# Computed minimum direct gap, electron affinity and ionisation energy for films that contain silicon

Below are the calculated minimum direct gap, electron affinity and ionisation energy of 14 films that contain silicon. All values come from PBE calculations in the unnamed plane-wave code.

| crystal | crystal structure | film | minimum direct gap (eV) | electron affinity (eV) | ionisation energy (eV) |
|---|---|---|---|---|---|
| HfSiO4(110) | I4_1/amd | 7.0 Å | 4.206 | 3.6 | 7.8 |
| ZnSiN2(11-20) | P3m1 | 7.7 Å | 1.063 | 4.1 | 5.2 |
| MgSiP2(110) | I-42d | 12.2 Å | 1.188 | 4.3 | 5.4 |
| Si2GeSn(11-20) | R3m | 8.3 Å, H-capped | 1.240 | 3.4 | 4.6 |
| SiGe5(010) | Imm2 | 12.1 Å, H-capped | 1.000 | 3.7 | 4.4 |
| SnSiO4(100) | I-4 | 10.5 Å | 2.498 | 5.5 | 8.0 |
| SiC(10-10) | P6_3mc | 5.4 Å, H-capped | 3.167 | 1.9 | 5.1 |
| SiGe3(11-20) | R3m | 6.0 Å, H-capped | 1.493 | 3.3 | 4.7 |
| Si3Ge4Sn2C(010) | Cm | 3.9 Å | 0.794 | 4.2 | 4.9 |
| Si3Ge(100) | C2 | 6.7 Å, H-capped | 1.078 | 3.7 | 4.3 |
| ZnSiO3(100) | C2/m | 19.9 Å | 1.475 | 5.0 | 6.4 |
| Mg4SiGe(101) | P4/mmm | 7.2 Å | 0.683 | 2.8 | 3.4 |
| SiSn(010) | Amm2 | 6.4 Å, H-capped | 0.386 | 4.0 | 4.3 |
| SiGeO4(010) | P2_1/c | 8.7 Å | 2.804 | 5.6 | 8.4 |

Of the crystals listed, HfSiO4(110) has the largest minimum direct gap (4.206 eV) and SiSn(010) the smallest (0.386 eV). Crystals with a higher ionisation energy mostly have a larger minimum direct gap as well. ZnSiN2(11-20) does not follow this tendency: its ionisation energy is higher than that of Si2GeSn(11-20) (5.2 eV compared with 4.6 eV), yet its minimum direct gap is smaller (1.063 eV compared with 1.240 eV). The comparison of MgSiP2(110) with SiGe3(11-20) likewise departs from the trend: with a higher ionisation energy of 5.4 eV against 4.7 eV, MgSiP2(110) still has a smaller minimum direct gap, 1.188 eV compared with 1.493 eV. For ZnSiN2(11-20) and SiC(10-10), the ionisation energy is 5.2 eV and 5.1 eV, nearly the same, whereas the minimum direct gap is 1.063 eV and 3.167 eV. The 4 crystals that contain oxygen have a mean minimum direct gap of 2.746 eV. For the others, the mean is 1.209 eV.